The table below summarises the minimum direct gap and effective electron mass of 15 crystals of three elements. All values were obtained from PBEsol calculations performed in GPAW 26.7.0. The crystal structures had previously been relaxed with PBE.

```
crystal    structure  minimum direct gap (eV)  electron mass (mₑ)
Li3PO4        Pmn2_1                      5.9                0.61
Li2CO3          C2/c                      5.2                1.81
Na3Li2Cl5       C2/m                      5.1                0.42
LuYO3            R32                      4.2                0.41
SnSiO4           I-4                      3.4                0.63
Na2HCl        P4/mbm                      3.2                0.45
Si3Ge3N8         P-6                      3.0                0.36
AlBN2          P-4m2                      2.9                0.42
Hg2B2O5          P-1                      2.7                1.21
HgSO4         Pmn2_1                      1.4                0.35
K8SeO3         Pm-3m                      1.4                0.36
AlIn3O6           Cm                      1.3                0.21
Na2SeO          P31m                      1.1                0.41
ZrSi5C6         P3m1                      0.7                0.32
InCu7O4         C2/m                      0.6                0.21
```

On the whole, the data show a positive tendency, with a larger minimum direct gap mostly found alongside a larger effective electron mass. One exception is Hg2B2O5 relative to LuYO3. The effective electron mass is 1.21 mₑ for Hg2B2O5 and 0.41 mₑ for LuYO3, but the minimum direct gap of Hg2B2O5, 2.7 eV, is smaller than the 4.2 eV of LuYO3.